# Density of states near the Fermi level, formation energy and density of crystals of space group C2/m that contain molybdenum

This table holds calculated values of density of states near the Fermi level, formation energy and density for 7 crystals of space group C2/m that contain molybdenum. The calculations used LDA and were run in VASP 6.6.1.

\begin{tabular}{lrrr}
\hline
crystal & DOS within 0.2 eV of the Fermi level (states/eV per atom) & formation energy (eV/atom) & density (g/cm³) \\
\hline
W3Mo2 & 0.5 & -0.01 & 16.07 \\
WMoSi4 & 0.1 & -0.51 & 8.22 \\
NbAl6Mo & 0.4 & -0.36 & 4.87 \\
Nb2W2Mo & 0.5 & -0.07 & 13.50 \\
NbMo7 & 0.6 & -0.05 & 10.34 \\
TaMo7 & 0.6 & -0.07 & 11.52 \\
TiMo7 & 0.5 & -0.11 & 9.94 \\
\hline
\end{tabular}

As the formation energy grows, the density tends to grow with it, though not in every case. An exception appears between NbMo7 (formation energy −0.05 eV/atom, density 10.34 g/cm³) and Nb2W2Mo (formation energy −0.07 eV/atom, density 13.50 g/cm³). The formation energy is higher for NbMo7, but its density is lower. The density spans from 4.87 g/cm³ for NbAl6Mo to 16.07 g/cm³ for W3Mo2.